For 10 crystals that contain oxygen, I give the minimum direct gaps below. These are calculated values, obtained with revPBE as implemented in Quantum ESPRESSO 7.5. I used structures that had already been relaxed with PBEsol. The mean atomic mass needs no calculation. It is fixed by the formula.

```
crystal          minimum direct gap (eV)  mean atomic mass (u)
Ga2O3 (Cmcm)                        1.68                 37.49
WO3 (P4/nmm)                        0.70                 57.96
Ba2CaWO6 (I4/m)                     3.10                 59.46
HfTiO4 (P4/nbm)                     3.12                 48.39
Si3GeO8 (C2)                        5.02                 23.74
TiSiO4 (Cmmm)                       1.16                 23.32
HfO2 (rutile)                       4.16                 70.16
YVO4 (I4_1/amd)                     3.00                 33.97
ZnO (wurtzite)                      1.03                 40.69
LaCrO3 (R-3c)                       1.52                 47.78
```

There is no evident trend connecting the mean atomic mass with the minimum direct gap in these data. Si3GeO8 and TiSiO4 share almost the same mean atomic mass, at 23.74 u and 23.32 u, but their minimum direct gap differs, 5.02 eV for Si3GeO8 and 1.16 eV for TiSiO4.